## Defect formation energy and maximum shift of a host atom of nickel vacancies

Each of the 8 nickel vacancies in the table was calculated with PET-OMAD-S using UPET 0.3.1, and the columns give their defect formation energy and maximum shift of a host atom.

| crystal | crystal structure | defect | defect formation energy (eV) | max. shift of a host atom (Å) |
|---|---|---|---|---|
| NiTe | NiAs type | Ni vacancy, +0.5% biaxial strain in the (0001) plane, cell of 31 atoms | −0.394 | 0.045 |
| Ni3Sn | Pmmn | Ni vacancy (site 2 of 2), cell of 31 atoms | 0.515 | 0.062 |
| Al4Ni3 | C2/m | Ni vacancy (8-fold site), cell of 34 atoms | 0.594 | 0.122 |
| Al5Ni3 | P4/mmm | Ni vacancy (site 3 of 3), cell of 31 atoms | 0.005 | 0.185 |
| NiAs | NiAs type | Ni vacancy, cell of 31 atoms | 0.236 | 0.144 |
| NiB | Cmcm | Ni vacancy, cell of 23 atoms | 1.397 | 0.086 |
| NiS | P4_2/mmc | Ni vacancy, cell of 31 atoms | 0.814 | 0.076 |
| Ni2P | P-62m | Ni vacancy (4-fold site), cell of 26 atoms | 0.169 | 0.141 |

For these crystals, the maximum shift of a host atom and the defect formation energy appear to be unrelated. All defects are taken to be neutral. Their energies are given for atoms exchanged with the pure elements.